Here we list transverse speed of sound and maximum zone-centre phonon frequency without LO shift for 12 crystals of space group Pmn2_1. The calculations used PET-OMat-S and were run in UPET 0.3.1.

\begin{tabular}{lrr}
\hline
crystal & transverse speed of sound (km/s) & max. phonon at Γ, no LO shift (cm⁻¹) \\
\hline
Ga2SbAs & 2.516 & 243 \\
Pd2SiGe & 2.335 & 348 \\
TiNbO4 & 4.385 & 665 \\
In2SeS & 1.610 & 294 \\
ZrCoSi2 & 3.362 & 419 \\
Ti2CoNiGe2 & 3.207 & 304 \\
CuAg2Sn & 1.422 & 160 \\
FeTeSe & 3.118 & 275 \\
NiAg2Sn & 1.406 & 174 \\
MnCoP2 & 4.103 & 426 \\
GaNiIrBi & 1.846 & 236 \\
NiRuGe2 & 2.802 & 290 \\
\hline
\end{tabular}

TiNbO4 has the highest maximum zone-centre phonon frequency without LO shift in the table, 665 cm⁻¹. CuAg2Sn has the lowest maximum zone-centre phonon frequency without LO shift, 160 cm⁻¹. Crystals with a higher maximum zone-centre phonon frequency without LO shift mostly have a higher transverse speed of sound as well. There are exceptions. The trend does not hold for Pd2SiGe and FeTeSe. Maximum zone-centre phonon frequency without LO shift: 348 cm⁻¹ for Pd2SiGe, 275 cm⁻¹ for FeTeSe. Transverse speed of sound: 2.335 km/s for Pd2SiGe, 3.118 km/s for FeTeSe. So Pd2SiGe has the higher maximum zone-centre phonon frequency without LO shift, but its transverse speed of sound is lower. The maximum zone-centre phonon frequency without LO shift is almost equal for In2SeS and NiRuGe2, at 294 cm⁻¹ and 290 cm⁻¹. The transverse speed of sound is not: 1.610 km/s for In2SeS, 2.802 km/s for NiRuGe2.